### Density of states near the Fermi level and defect formation energy in point defects in crystals that contain titanium, computed values

Calculated values only: density of states near the Fermi level and defect formation energy of 10 point defects in crystals that contain titanium, obtained with GPAW 26.7.0 at the PBEsol level.

\begin{tabular}{lrrrr}
\hline
crystal & crystal structure & defect & DOS within 0.4 eV of the Fermi level (states/eV per atom) & defect formation energy (eV) \\
\hline
Ti2SiGe & P-6m2 & C interstitial, cell of 37 atoms & 0.6 & 0.0 \\
MgTiCo6C2 & P4/mmm & Ti-on-Co antisite (site 1 of 3), cell of 40 atoms & 0.7 & 1.1 \\
Ti2TaNbRu4 & R-3m & Ru-on-Ta antisite, cell of 32 atoms & 0.8 & 1.1 \\
TiTaC & P3m1 & C vacancy, cell of 26 atoms & 0.7 & 2.4 \\
Zr2TiPtSi4 & Pm & Zr vacancy (15-fold site), cell of 31 atoms & 0.5 & 3.0 \\
TiSi2 & Fddd & Ti-on-Si antisite, cell of 36 atoms & 0.4 & 3.1 \\
HfTiSi4 & F222 & Si-on-Ti antisite, cell of 36 atoms & 0.4 & 4.1 \\
TiC & rock salt & C interstitial, cell of 33 atoms & 0.2 & 4.8 \\
TiTa2C3 & I4/mmm & Ti vacancy, cell of 29 atoms & 0.3 & 6.1 \\
TiTaC2 & R-3m & Ti vacancy, cell of 31 atoms & 0.3 & 7.6 \\
\hline
\end{tabular}

The density of states near the Fermi level mostly runs against the defect formation energy here, with some exceptions. The Ti-on-Co antisite in MgTiCo6C2 and the C interstitial in Ti2SiGe go against this: the Ti-on-Co antisite in MgTiCo6C2 has the higher defect formation energy (1.1 eV against 0.0 eV), yet its density of states near the Fermi level is higher, 0.7 states/eV per atom against 0.6 states/eV per atom. Between the C interstitial in Ti2SiGe (0.0 eV) and the Ti vacancy in TiTaC2 (7.6 eV) lies the whole spread of defect formation energy in this table.